## Mean nearest-neighbour distance and electron–phonon coupling constant across crystals that contain titanium

For 13 crystals that contain titanium, we calculated the mean nearest-neighbour distance and electron–phonon coupling constant with r2SCAN, using the unnamed plane-wave code, and collect the results here. Mean atomic masses come from the chemical formulas, not from the calculations. These results say nothing about whether each crystal can be made, and some are known only on paper.

\begin{tabular}{lrrr}
\hline
crystal & mean nearest-neighbour distance (Å) & mean atomic mass (u) & electron–phonon coupling λ \\
\hline
TiTaC2 (R3m) & 2.05 & 63 & 0.419 \\
Ti3C2 (P-3m1) & 2.10 & 34 & 0.608 \\
Ti3C2N (P-3m1) & 2.13 & 30 & 0.322 \\
TiW2CN2 (P-6m2) & 2.16 & 76 & 0.163 \\
HfTiC (R3m) & 2.17 & 79 & 0.443 \\
HfTi3CN3 (Pm-3m) & 2.17 & 47 & 0.602 \\
Ti3GaC2 (P6\_3/mmc) & 2.22 & 40 & 0.227 \\
Zr3TiN4 (Pm-3m) & 2.26 & 47 & 1.045 \\
TiIrSi (P-62m) & 2.49 & 89 & 0.712 \\
TiTaSi3Ge (C2) & 2.56 & 64 & 0.203 \\
Ti6Si2Ge (P-62m) & 2.59 & 46 & 0.328 \\
HfTiSi (P4/nmm) & 2.69 & 85 & 0.443 \\
Ti2AlCu (P4/mmm) & 2.72 & 47 & 0.392 \\
\hline
\end{tabular}

Comparing electron–phonon coupling constant with mean atomic mass across the table reveals no clear pattern. Of all entries, Zr3TiN4 has the largest electron–phonon coupling constant, at 1.045, and TiW2CN2 the smallest, at 0.163.